We calculated the mean nearest-neighbour distance and net spin moment per atom of 9 films with (0001) faces with PBEsol, using VASP 6.6.1, and the results are collected in the table.

```
crystal,crystal structure,film,mean nearest-neighbour distance (Å),net moment per atom (μB)
MgNi4S6(0001),R-3,5.3 Å,2.254,0.138
VSi2(0001),P6_422,8.4 Å,2.463,0.213
Ni(0001),hcp,14.1 Å,2.436,0.627
Co2Cu3(0001),–,"10 Å, Co at the surface",2.498,0.662
Co2Ni3(0001),–,"10 Å, Co at the surface",2.417,1.085
GaCo3(0001),P6_3/mmc,6.1 Å,2.452,1.095
Mn3Ge(0001),P6_3/mmc,8.2 Å,2.463,1.250
Co2Ni(0001),CdI2 type,12.0 Å,2.425,1.333
Gd2O3(0001),–,"12 Å, O at the surface",2.300,2.800
```

We see no systematic link between the net spin moment per atom and the mean nearest-neighbour distance among these crystals. No crystal in the table exceeds Co2Cu3(0001) in mean nearest-neighbour distance, which reaches 2.498 Å there, and none falls below MgNi4S6(0001), at 2.254 Å.